### Computed band gaps for a set of crystals that contain oxygen

For 9 crystals that contain oxygen, the band gaps were calculated with SCAN in VASP 6.6.1. The results follow. All structures had been relaxed with r2SCAN before these calculations. Mean atomic mass is determined by the formula and was not calculated.

\begin{tabular}{lrrr}
\hline
crystal & structure & mean atomic mass (u) & band gap (eV) \\
\hline
TaNbO5 & Immm & 50.6 & 2.24 \\
ZrTi3O8 & C222 & 30.2 & 2.61 \\
SrSiO3 & cubic perovskite & 32.7 & 3.59 \\
CO2 & P4\_12\_12 & 14.7 & 7.33 \\
HfTi2TaO8 & C2/m & 48.6 & 0.00 \\
LiHf2AlO6 & P4/mmm & 48.7 & 0.30 \\
HfTiW2O8 & Pmmm & 60.2 & 0.00 \\
TaPO & P2\_1/c & 76.0 & 0.00 \\
NaLaZr2O6 & P4/mmm & 44.0 & 3.69 \\
\hline
\end{tabular}

Crystals that contain hafnium, 3 in number, show a mean band gap of 0.10 eV, while the others show 3.24 eV. The band gap and the mean atomic mass broadly move in opposite directions across the table. Compare TaNbO5 and HfTi2TaO8. The band gap is larger for TaNbO5 (2.24 eV) than for HfTi2TaO8 (0.00 eV), while the mean atomic mass is higher for TaNbO5 (50.6 u) than for HfTi2TaO8 (48.6 u).